## Calculated formation energy, density and mean nearest-neighbour distance of crystals of space group Pnma that contain phosphorus

For this report I calculated the formation energy, density and mean nearest-neighbour distance of 11 crystals of space group Pnma that contain phosphorus, using SevenNet-l3i5 in SevenNet, and the results are gathered in the table below. It should be said that the mean atomic mass is taken from the formula and is not an output of the calculations.

```
crystal  formation energy (eV/atom)  mean atomic mass (u)  density (g/cm³)  mean nearest-neighbour distance (Å)
CoP                          -0.625                    45            6.527                                2.201
NbCrP                        -0.761                    59            7.094                                2.423
HfNbP                        -0.859                   101            9.700                                2.604
CoReP                        -0.420                    92           12.785                                2.234
ZrNbP                        -0.859                    72            6.721                                2.612
WP                           -0.407                   107           12.113                                2.486
NbMnP                        -0.844                    60            7.468                                2.403
FeCoP                        -0.581                    49            7.460                                2.189
MnP                          -0.655                    43            5.970                                2.269
NbReP                        -0.605                   103           11.530                                2.481
ZrP2                         -0.987                    51            5.018                                2.605
```

In most cases a higher density goes with a higher mean atomic mass. One exception concerns CoP and ZrP2. The density is higher for CoP (6.527 g/cm³) than for ZrP2 (5.018 g/cm³), while the mean atomic mass of CoP, at 45 u, is lower than that of ZrP2, at 51 u. It may seem surprising that ZrP2 is less dense than CoP when its atoms are heavier. The explanation is that they take up more room, 16.898 Å³ per atom compared with 11.437 Å³, and since density is mean atomic mass over volume per atom, this is enough to give ZrP2 the lower density. Likewise, CoReP has a higher density than NbReP (12.785 g/cm³ and 11.530 g/cm³ respectively), but the mean atomic mass of CoReP is lower, with 92 u against 103 u. The lower density of NbReP compared with CoReP, despite its heavier atoms, is explained by the space they occupy: the volume per atom is 14.886 Å³ for NbReP and 11.954 Å³ for CoReP. Since density is mean atomic mass over volume per atom, the larger volume more than offsets the extra mass. Of the crystals in the table, CoReP has the highest density (12.785 g/cm³) and ZrP2 has the lowest density (5.018 g/cm³).